**Data brief: maximum shift of a host atom and outward shift of the neighbours of point defects in crystals that contain tin**

Below are maximum shift of a host atom and outward shift of the neighbours of 12 point defects in crystals that contain tin. None of the values is measured. They were computed in the unnamed code with PBEsol.

```
crystal,crystal structure,defect,max. shift of a host atom (Å),mean outward shift of neighbours (Å)
Ca3SnSe4,Pmmm,"Sn-on-Se antisite (site 3 of 3), cell of 32 atoms",0.134,0.1
Ba3Ti2SnO9,Cmm2,"Ba vacancy (site 2 of 2), cell of 29 atoms",0.103,0.1
Cu2AgSn,Cmcm,"Ag-on-Cu antisite, cell of 32 atoms",0.083,0.0
SnSb2Te4,–,"Te-on-Sn antisite, sheet, cell of 28 atoms",0.245,0.0
SnC,P6_3mc,"C vacancy (site 2 of 2), cell of 31 atoms",0.117,-0.1
TaSn2,I4/mcm,"Ta-on-Sn antisite, cell of 24 atoms",0.204,-0.1
Mg2SnPbSe4,Pmm2,"Se vacancy (site 2 of 4), cell of 31 atoms",0.354,-0.1
Al4SnO8,C2/m,"O vacancy (next to 3 Al), cell of 25 atoms",0.148,-0.1
In2SnTe,I-42d,"Sn-on-Te antisite, cell of 32 atoms",0.130,-0.1
Si3Ge4Sn,I2_12_12_1,"Ge vacancy (next to 2 Si and 2 Sn), cell of 31 atoms",0.624,-0.4
Si5Ge6Sn,P3m1,"Ge vacancy (site 5 of 6), cell of 47 atoms",0.518,-0.4
SiSn,Imm2,"Sn vacancy (site 3 of 3), cell of 29 atoms",0.578,-0.5
```

The maximum shift of a host atom spans from 0.083 Å for the Ag-on-Cu antisite in Cu2AgSn to 0.624 Å for the Ge vacancy in Si3Ge4Sn. The trend is negative. A larger outward shift of the neighbours usually comes with a smaller maximum shift of a host atom. The trend fails for the Te-on-Sn antisite in SnSb2Te4 and the C vacancy in SnC. By outward shift of the neighbours, the Te-on-Sn antisite in SnSb2Te4 is ahead: 0.0 Å against -0.1 Å. By maximum shift of a host atom, the result is larger for the Te-on-Sn antisite in SnSb2Te4: 0.245 Å against 0.117 Å. Split the table by whether the crystals contain silicon. The 3 that do average 0.573 Å in maximum shift of a host atom. The rest average 0.169 Å.